The table below lists the ionisation energy and minimum direct gap of 13 films that contain scandium, all calculated with LDA in CP2K 2026.2. Before these calculations, all structures were relaxed with PBEsol.

```
crystal          crystal structure    film  ionisation energy (eV)  minimum direct gap (eV)
ScGaO3(100)                   C2/m  12.5 Å                     6.9                    3.443
ScInO3(100)                   C2/m   5.7 Å                     6.5                    1.933
Sc2SnO5(001)                  Cmcm  10.4 Å                     5.7                    3.419
ScAlN2(11-20)                 P3m1  10.0 Å                     4.5                    2.312
ScAlGaN3(110)                 I4mm   4.3 Å                     4.5                    1.280
Sc2InN3(110)                I4/mmm   6.8 Å                     4.5                    1.274
Sc3Ga2N5(110)               I4/mmm   8.8 Å                     4.3                    0.677
Sc2Al2InN5(100)               C2/m  17.6 Å                     4.2                    0.635
ScGaN2(11-20)                 R-3m   4.7 Å                     4.2                    0.169
Sc2GaN3(001)                I4/mmm  19.7 Å                     3.9                    0.166
Sc3AlN4(010)                  C2/m   6.2 Å                     3.8                    1.225
Sc2AlN3(001)                  Immm   9.2 Å                     3.6                    0.856
YScAlN3(11-20)                P3m1   8.0 Å                     3.5                    0.887
```

The minimum direct gap and the ionisation energy broadly go together: where the minimum direct gap is larger, the ionisation energy is usually higher as well. Compare YScAlN3(11-20) with ScGaN2(11-20). Although YScAlN3(11-20) has the larger minimum direct gap (0.887 eV versus 0.169 eV), its ionisation energy of 3.5 eV is lower than that of ScGaN2(11-20), which is 4.2 eV. In this set, no crystal exceeds ScGaO3(100) in minimum direct gap (3.443 eV), and none falls below Sc2GaN3(001) (0.166 eV). Averaged over the 3 crystals that contain oxygen, the minimum direct gap is 2.932 eV, compared with 0.948 eV for the remaining ones.